# Calculated minimum direct gaps for crystals that contain aluminium

Using LDA in FLEUR MaX-R8.1, we calculated the minimum direct gaps of 11 crystals that contain aluminium, which the table below summarizes. All structures used here were relaxed beforehand with rev-vdW-DF2. No calculation enters the mean atomic mass, which is fixed by the chemical formula.

\begin{tabular}{lrrr}
\hline
crystal & structure & minimum direct gap (eV) & mean atomic mass (u) \\
\hline
AlB2N3 & P6\_3/mcm & 2.9 & 15 \\
AlB2N3 & Cm & 3.4 & 15 \\
AlBN2 & R3m & 3.9 & 16 \\
AlN & P6\_3/mmc & 2.6 & 20 \\
AlSiS & R-3m & 1.2 & 29 \\
Al2SeS & P-6m2 & 2.1 & 41 \\
AlSiSe & R-3m & 1.3 & 45 \\
AlGe2SbS5 & P3m1 & 0.7 & 50 \\
AlSiTe & R-3m & 1.1 & 61 \\
AlGe2SbSe5 & P3m1 & 0.5 & 77 \\
NbAlTe4 & I222 & 0.5 & 105 \\
\hline
\end{tabular}

A higher mean atomic mass is, in most cases, accompanied by a smaller minimum direct gap. AlBN2 departs from this trend. Its mean atomic mass is higher than that of AlB2N3 (P6_3/mcm) (16 u against 15 u), yet its minimum direct gap is larger (3.9 eV against 2.9 eV).